# Density and volume per atom of selected crystals that contain selenium

The following table summarizes calculated density and volume per atom for 19 crystals that contain selenium. The calculations employed LDA as implemented in VASP 6.6.1. Values of the mean atomic mass follow from the formula of each crystal and are not calculation results.

```
crystal                 density (g/cm³)  volume per atom (Å³)  mean atomic mass (u)
CdHgTeSe (P3m1)                     7.1                  30.6                 129.9
CaY2Se4 (spinel)                    4.4                  29.0                  76.3
Cd4TeSe2S (Pm)                      5.7                  27.8                  95.9
Sn4Pb4Te3SeS4 (I4/mmm)              7.2                  27.4                 118.4
Hg4Se3S (P-43m)                     8.1                  27.3                 133.9
Mg4TeSe3 (Cm)                       3.5                  27.1                  57.7
CsPt2Se3 (R-3m)                     7.8                  27.0                 126.7
CaMgSe2 (C2/m)                      3.5                  26.6                  55.6
Ga5SbTe5Se4 (Cm)                    6.0                  26.1                  95.0
Mg4ZnCdSe6 (P3m1)                   4.1                  25.1                  62.4
ZnHg3Se2S2 (P3m1)                   7.4                  24.8                 111.2
GaAuSe2 (P3m1)                      7.2                  24.4                 106.2
Al2GaAg3Se6 (C2)                    5.4                  23.5                  76.8
CdSn3Se2S2 (R-3m)                   6.1                  23.4                  86.3
TaVSe5 (Pmma)                       6.4                  23.3                  89.5
MgZn4CdSe6 (P3m1)                   5.2                  23.2                  72.7
LiAsSe2 (Cm)                        5.0                  19.9                  60.0
TiSeS (R3m)                         4.7                  18.8                  53.0
Li4TeSeO6 (P1)                      4.0                  11.3                  27.5
```

Averaged over the 3 crystals that contain mercury, the density is 7.5 g/cm³. The other crystals average 5.4 g/cm³. The mean atomic mass generally follows the density, being higher in crystals whose density is higher. One departure from the trend concerns ZnHg3Se2S2 and CdHgTeSe: the density of ZnHg3Se2S2 is higher (7.4 g/cm³ versus 7.1 g/cm³), yet its mean atomic mass (111.2 u) is lower than that of CdHgTeSe (129.9 u). Density depends on both mean atomic mass and volume per atom. In the case of CdHgTeSe and ZnHg3Se2S2, the heavier atoms of CdHgTeSe are more than offset by its volume per atom of 30.6 Å³, compared with 24.8 Å³ for ZnHg3Se2S2, so that CdHgTeSe is the less dense of the two.